We ran optB88-vdW calculations in CP2K for 7 crystals that contain hafnium and report their density, mean nearest-neighbour distance and density of states near the Fermi level in the following table.

```
crystal             density (g/cm³)  mean nearest-neighbour distance (Å)  DOS within 0.2 eV of the Fermi level (states/eV per atom)
HfW2CN2 (P3m1)               15.015                                2.174                                                       0.44
Hf2CN (Pmmn)                 13.182                                2.272                                                       0.19
Hf2SnC (P6_3/mmc)            11.538                                2.481                                                       0.36
ZrHfC2 (R-3m)                 9.495                                2.334                                                       0.14
HfNbPb2O6 (P4/mmm)            9.307                                2.220                                                       0.39
HfTeSe (P3m1)                 7.420                                2.762                                                       0.11
HfSnTe4 (P2/m)                6.626                                2.931                                                       0.49
```

As a rule, the density tends to be lower where the mean nearest-neighbour distance is larger. An example that does not fit is Hf2SnC, whose mean nearest-neighbour distance (2.481 Å) is larger than that of HfNbPb2O6 (2.220 Å), although its density (11.538 g/cm³) is higher than that of HfNbPb2O6 (9.307 g/cm³). Averaged over the 4 crystals that contain carbon, the density is 12.308 g/cm³. For the rest it is 7.784 g/cm³. The density ranges from 6.626 g/cm³ for HfSnTe4 to 15.015 g/cm³ for HfW2CN2.